**Results for elemental crystals: maximum atomic spin moment, density and volume per atom**

This memo covers 7 elemental crystals. For each, maximum atomic spin moment, density and volume per atom were calculated with r2SCAN+rVV10, using the unnamed code.

| crystal | structure | max. spin moment of an atom (μB) | density (g/cm³) | volume per atom (Å³) |
|---|---|---|---|---|
| Ni | bcc | 0.7 | 9.3 | 10.464 |
| Co | fcc | 1.9 | 9.1 | 10.709 |
| Ni | fcc | 0.8 | 9.4 | 10.408 |
| Ti | bcc | 1.0 | 4.5 | 17.717 |
| Fe | bcc | 2.8 | 8.0 | 11.592 |
| Co | bcc | 2.0 | 9.0 | 10.852 |
| Ni | hcp | 0.7 | 9.4 | 10.414 |

For crystals that contain nickel (3 of them), the average maximum atomic spin moment is 0.7 μB. For the others it is 1.9 μB. The trend is negative. Crystals whose maximum atomic spin moment is larger usually show a lower density. Co (bcc) and Ti go against this. Co (bcc) has the larger maximum atomic spin moment (2.0 μB against 1.0 μB), yet its density is higher: 9.0 g/cm³ against 4.5 g/cm³.